**Table of band gap, formation energy, density of states near the Fermi level and lattice parameter a for crystals of space group Pmm2 that contain indium**

This page collects the calculated band gap, formation energy, density of states near the Fermi level and lattice parameter a of 6 crystals of space group Pmm2 that contain indium, obtained with LDA in VASP.

```
crystal    band gap (eV)  formation energy (eV/atom)  DOS within 0.2 eV of the Fermi level (states/eV per atom)  a (Å)
La2Al3In           0.000                      −0.484                                                       0.54  3.771
In3Cu3Sb2          0.000                       0.123                                                       0.43  3.906
In2Cu3Ag3          0.000                       0.014                                                       0.32  4.465
LiInTeO            0.000                      −1.068                                                       0.23  3.706
Al2In2PN3          0.000                      −0.638                                                       0.08  3.392
In3Au              0.000                      −0.018                                                       0.42  4.271
```

Where the lattice parameter a is larger, the formation energy is usually higher too. In2Cu3Ag3 and In3Cu3Sb2 are an exception. With 4.465 Å against 3.906 Å, In2Cu3Ag3 has the larger lattice parameter a, yet its formation energy of 0.014 eV/atom is lower than the 0.123 eV/atom of In3Cu3Sb2. At 4.465 Å, the lattice parameter a of In2Cu3Ag3 is the largest in the table. At 3.392 Å, that of Al2In2PN3 is the smallest.

The LDA band gaps should be read as underestimates, since they are usually smaller than measured.